The table lists the density of states near the Fermi level, substitution energy and change in volume per atom of 9 point defects in crystals that contain nitrogen, calculated with r2SCAN in VASP.

```json
[
  {"crystal": "Ba3LiN", "crystal structure": "P6_3/mmc", "defect": "In-doped, cell of 30 atoms", "DOS within 0.4 eV of the Fermi level (states/eV per atom)": 0.72, "substitution energy (eV)": -1.16, "change in volume (%)": -2.8},
  {"crystal": "Ga4PN3", "crystal structure": "P3m1", "defect": "Zn-doped, cell of 32 atoms", "DOS within 0.4 eV of the Fermi level (states/eV per atom)": 0.05, "substitution energy (eV)": 0.04, "change in volume (%)": -0.4},
  {"crystal": "Zr2N", "crystal structure": "P4_2/mnm", "defect": "Hf-doped, cell of 24 atoms", "DOS within 0.4 eV of the Fermi level (states/eV per atom)": 0.45, "substitution energy (eV)": 0.01, "change in volume (%)": -0.4},
  {"crystal": "HfN", "crystal structure": "rock salt", "defect": "Ni-doped, cell of 32 atoms", "DOS within 0.4 eV of the Fermi level (states/eV per atom)": 0.28, "substitution energy (eV)": 2.98, "change in volume (%)": 0.0},
  {"crystal": "YSc2N3", "crystal structure": "P-3m1", "defect": "Zr-doped, cell of 24 atoms", "DOS within 0.4 eV of the Fermi level (states/eV per atom)": 0.09, "substitution energy (eV)": -0.26, "change in volume (%)": 0.1},
  {"crystal": "Zr2HfTi2N5", "crystal structure": "Cm", "defect": "O-doped, cell of 30 atoms", "DOS within 0.4 eV of the Fermi level (states/eV per atom)": 0.37, "substitution energy (eV)": -1.50, "change in volume (%)": 0.1},
  {"crystal": "MoN", "crystal structure": "P6_3/mmc", "defect": "C-doped, cell of 32 atoms", "DOS within 0.4 eV of the Fermi level (states/eV per atom)": 0.37, "substitution energy (eV)": 0.44, "change in volume (%)": 0.2},
  {"crystal": "WMoN2", "crystal structure": "P6_3/mmc", "defect": "Cl-doped, cell of 32 atoms", "DOS within 0.4 eV of the Fermi level (states/eV per atom)": 0.44, "substitution energy (eV)": 5.10, "change in volume (%)": 3.2},
  {"crystal": "Ti3CrN4", "crystal structure": "P4/mmm", "defect": "Cl-doped, cell of 32 atoms", "DOS within 0.4 eV of the Fermi level (states/eV per atom)": 0.37, "substitution energy (eV)": 4.18, "change in volume (%)": 4.3}
]
```

The highest density of states near the Fermi level in the table belongs to In-doped Ba3LiN, at 0.72 states/eV per atom, and the lowest to Zn-doped Ga4PN3, at 0.05 states/eV per atom. The table shows no clear relation between the density of states near the Fermi level and the change in volume per atom.

Defect energies are computed for neutral defects. The atoms involved are exchanged with the pure elements.